### Crystals that contain carbon: elastic constant C11, median optical transition energy and birefringence

Given below are elastic constant C11, median optical transition energy and birefringence of 7 crystals that contain carbon, as calculated with PBEsol using VASP.

```
crystal	structure	C11 (GPa)	median optical transition energy (eV)	birefringence, extraordinary less ordinary index
SiC	P3m1	479	7.18	0.04
SiC	zinc blende	389	7.09	0.00
CdCN2	R-3m	120	6.62	0.73
GeCO4	I-4	119	10.67	0.01
ZnCN2	R-3m	157	6.43	0.86
ZnCdC2N4	R-3m	120	6.53	0.80
CuSeCN	P6_3mc	53	4.89	0.45
```

Of all entries, GeCO4 has the highest median optical transition energy (10.67 eV) and CuSeCN the lowest (4.89 eV). A higher median optical transition energy mostly goes with a lower birefringence here. Compare ZnCdC2N4 (median optical transition energy 6.53 eV, birefringence 0.80) with CuSeCN (median optical transition energy 4.89 eV, birefringence 0.45). ZnCdC2N4 has the higher median optical transition energy, yet the higher birefringence. Averaged over the 4 crystals that contain nitrogen, the median optical transition energy is 6.12 eV. Over the remaining crystals it is 8.31 eV.